The distance to the site's neighbours and change in volume per atom were calculated for 7 point defects in crystals that contain oxygen. The method is PBEsol. The program is VASP.

| crystal | crystal structure | defect | mean distance to neighbours (Å) | change in volume (%) |
|---|---|---|---|---|
| Ba2PbO4 | I4/mmm | 5% Cl | 2.565 | 5.23 |
| LiInO | P4/mmm | 25% Mg, −1.5% biaxial strain in the (001) plane | 2.040 | 4.55 |
| NaNO3 | R-3c | 25% Ge | 1.705 | 4.25 |
| WMoO6 | P4mm | 16.7% N | 1.803 | 1.37 |
| MgAlInO4 | Imma | Hg-doped, cell of 28 atoms | 2.249 | 1.06 |
| Ta2O5 | Cmmm | 10% F | 1.952 | 0.87 |
| ZnCdO2 | P3m1 | 11.1% In | 2.067 | -0.07 |

The distance to the site's neighbours ranges from 1.705 Å for NaNO3 with 25% Ge to 2.565 Å for Ba2PbO4 with 5% Cl. In this table, the change in volume per atom does not follow the distance to the site's neighbours in any clear way. The distance to the site's neighbours of LiInO with 25% Mg is 2.040 Å, that of ZnCdO2 with 11.1% In is 2.067 Å. These are almost equal. The change in volume per atom, however, is 4.55 % for LiInO with 25% Mg and -0.07 % for ZnCdO2 with 11.1% In.